Calculated density and volume per atom of crystals of three elements

For 16 crystals of three elements, we calculated the density and volume per atom with PBE as implemented in VASP 6.6.1. Unlike the other columns, the mean atomic mass was not calculated but taken from the formula.

\begin{tabular}{lrrrr}
\hline
crystal & structure & density (g/cm³) & mean atomic mass (u) & volume per atom (Å³) \\
\hline
KBe4I & P4/mmm & 2.88 & 34 & 19.41 \\
LiZnF3 & P-6m2 & 3.24 & 26 & 13.24 \\
Li4Ge2B & R3m & 3.26 & 26 & 13.39 \\
Sc3BP2 & R-3m & 3.33 & 35 & 17.26 \\
MgTiN & P-6m2 & 3.51 & 29 & 13.59 \\
CsPbCl3 & cubic perovskite & 3.92 & 89 & 37.83 \\
Be3Te2S & P3m1 & 4.33 & 52 & 20.11 \\
GaInP2 & P-4m2 & 4.35 & 62 & 23.54 \\
VSbS4 & F-43m & 4.73 & 50 & 17.62 \\
Ga2PN & Cm & 4.83 & 46 & 15.84 \\
Si3Bi2Te2 & P4mm & 5.63 & 108 & 31.94 \\
LaPSe4 & P-6m2 & 5.94 & 81 & 22.64 \\
NbCd3Rh & Pm-3m & 7.15 & 107 & 24.75 \\
TaOF & P4/mmm & 9.62 & 72 & 12.43 \\
Hf3Si2N & P4mm & 9.92 & 101 & 16.89 \\
SmHfW & P-6m2 & 12.50 & 171 & 22.71 \\
\hline
\end{tabular}

In most cases, the crystals with the higher density also have the higher mean atomic mass. A departure from this pattern appears for Ga2PN and CsPbCl3. The density is higher for Ga2PN (4.83 g/cm³) than for CsPbCl3 (3.92 g/cm³), yet the mean atomic mass is lower for Ga2PN (46 u) than for CsPbCl3 (89 u). CsPbCl3 is less dense than Ga2PN despite heavier atoms. Its volume per atom is 37.83 Å³, whereas that of Ga2PN is 15.84 Å³. Density is the ratio of mean atomic mass to volume per atom. The larger volume of CsPbCl3 therefore explains its lower density. Measured volumes are usually slightly smaller than those from PBE. The densities reported here are thus expected to be slightly too low.